The table lists the volume per atom and density of 6 crystals of space group P-3m1, calculated with revPBE+D3(BJ) in VASP. Values of the mean atomic mass were obtained from the formula, not from the calculations.

```
crystal,volume per atom (Å³),density (g/cm³),mean atomic mass (u)
Ge2Sb2Te5,28.27,6.701,114.09
La2O3,16.20,6.679,65.16
Mg3Sb2,24.68,4.258,63.29
MoS2,16.06,5.517,53.36
MnO2,10.79,4.460,28.98
Li2FeS2,14.09,3.155,26.77
```

The volume per atom tends to increase with the mean atomic mass: crystals whose mean atomic mass is higher mostly have a larger volume per atom. Although the mean atomic mass of La2O3 (65.16 u) is higher than that of Mg3Sb2 (63.29 u), the volume per atom of La2O3 (16.20 Å³) is smaller than that of Mg3Sb2 (24.68 Å³). With 28.27 Å³, the volume per atom of Ge2Sb2Te5 is the largest in the set. With 10.79 Å³, that of MnO2 is the smallest.